### Results for point defects in crystals that contain zirconium: distance to the site's neighbours and change in volume per atom

Using Quantum ESPRESSO with PBE, I calculated the distance to the site's neighbours and change in volume per atom of 7 point defects in crystals that contain zirconium, and these are the values.

\begin{tabular}{lrrrr}
\hline
crystal & crystal structure & defect & mean distance to neighbours (Å) & change in volume (\%) \\
\hline
ZrB2 & P6/mmm & Hf-doped, cell of 24 atoms & 2.53 & -0.4 \\
SrZrO3 & Pnma & 25\% Na & 2.82 & -0.3 \\
ZrHf6N7 & C2/m & 14.3\% C & 2.27 & 1.1 \\
ZrO2 & Ccce & 12.5\% Y, +1.5\% biaxial strain in the (110) plane & 2.28 & 1.1 \\
ZrHf2TiO8 & Pmm2 & F-doped, cell of 24 atoms & 2.05 & 1.2 \\
ZrHfO4 & Pc & 12.5\% F & 2.24 & 1.4 \\
ZrAlN2 & P-3m1 & 25\% C & 2.21 & 4.0 \\
\hline
\end{tabular}

Most crystals with a larger change in volume per atom have a smaller distance to the site's neighbours. One exception is SrZrO3 with 25% Na: its change in volume per atom is larger than that of Hf-doped ZrB2 (−0.3 % against −0.4 %), yet its distance to the site's neighbours is larger (2.82 Å against 2.53 Å).